Calculation of lattice parameter b and lattice parameter c for crystals of space group Aem2

Calculated values of the lattice parameter b and lattice parameter c are reported here for 8 crystals of space group Aem2. All calculations were carried out in SIESTA 5.4.2 at the PBEsol level.

```
crystal      b (Å)    c (Å)
MgZnCdHgTe4   9.08  12.7592
Hg4Te2SeS     8.91  12.6191
CdGeAs2       8.41  11.6141
In2CuAgSe4    8.39  12.0301
GaCuTeS       7.99  11.3398
Ga2HgS4       7.58  10.4886
GaCd2AgO4     6.85  10.1576
GaCd2AuO4     6.82  10.2094
```

A tendency is seen for the lattice parameter c to rise with the lattice parameter b: a larger lattice parameter b mostly goes with a larger lattice parameter c. Against the trend, a larger lattice parameter b is found for CdGeAs2 than for In2CuAgSe4 (8.41 Å and 8.39 Å), whereas the lattice parameter c of CdGeAs2 is smaller: 11.6141 Å, compared with 12.0301 Å. The lattice parameter c ranges from 10.1576 Å for GaCd2AgO4 to 12.7592 Å for MgZnCdHgTe4. Averaged over the 4 crystals that contain gallium, the lattice parameter c is 10.5488 Å, while the remaining crystals average 12.2556 Å.